### Single layers: electron affinity, mean nearest-neighbour distance, band gap and maximum atomic spin moment

The table holds calculated electron affinity, mean nearest-neighbour distance, band gap and maximum atomic spin moment for 6 single layers. All runs used r2SCAN in VASP.

| crystal | electron affinity (eV) | mean nearest-neighbour distance (Å) | band gap (eV) | max. spin moment of an atom (μB) |
|---|---|---|---|---|
| CoCl2 | 5.40 | 2.4340 | 1.54 | 2.6 |
| ScFeCl6 | 6.45 | 2.4047 | 1.60 | 4.0 |
| MnI2 | 3.82 | 2.9170 | 2.16 | 4.5 |
| MnF2 | 3.05 | 2.1325 | 3.08 | 4.6 |
| TiCrCl6 | 5.16 | 2.3661 | 0.60 | 3.0 |
| CrI3 | 4.68 | 2.7383 | 1.46 | 3.2 |

As a rule, the maximum atomic spin moment is smaller where the electron affinity is larger, with some exceptions. ScFeCl6 and TiCrCl6 do not fit the tendency. With 6.45 eV against 5.16 eV, ScFeCl6 has the larger electron affinity, while its maximum atomic spin moment of 4.0 μB is larger than the 3.0 μB of TiCrCl6.